### Elemental crystals: elastic constant C33, shear modulus, density and elastic constant C11

This table gives calculated values of the elastic constant C33, shear modulus, density and elastic constant C11 for 6 elemental crystals, obtained with PBEsol in GPAW.

```json
[
  {"crystal": "Tl (hcp)", "C33 (GPa)": 66.0, "shear modulus (GPa)": 6, "density (g/cm³)": 12.039, "C11 (GPa)": 40},
  {"crystal": "Si (P6_3/mmc)", "C33 (GPa)": 210.1, "shear modulus (GPa)": 60, "density (g/cm³)": 2.320, "C11 (GPa)": 184},
  {"crystal": "Sn (P6_3/mmc)", "C33 (GPa)": 90.3, "shear modulus (GPa)": 23, "density (g/cm³)": 5.692, "C11 (GPa)": 77},
  {"crystal": "Zn (hcp)", "C33 (GPa)": 81.2, "shear modulus (GPa)": 30, "density (g/cm³)": 7.691, "C11 (GPa)": 162},
  {"crystal": "Se (P3_121)", "C33 (GPa)": 105.3, "shear modulus (GPa)": 20, "density (g/cm³)": 5.490, "C11 (GPa)": 39},
  {"crystal": "Se (P3_221)", "C33 (GPa)": 104.9, "shear modulus (GPa)": 20, "density (g/cm³)": 5.488, "C11 (GPa)": 38}
]
```

Crystals with a higher density tend to have a lower elastic constant C33. Compare Se (P3_121) (density 5.490 g/cm³, elastic constant C33 105.3 GPa) with Se (P3_221) (density 5.488 g/cm³, elastic constant C33 104.9 GPa). The density is higher for Se (P3_121), but the elastic constant C33 is higher, contrary to the tendency. Tl has the highest density in the table (12.039 g/cm³). The lowest density is found for Si (2.320 g/cm³).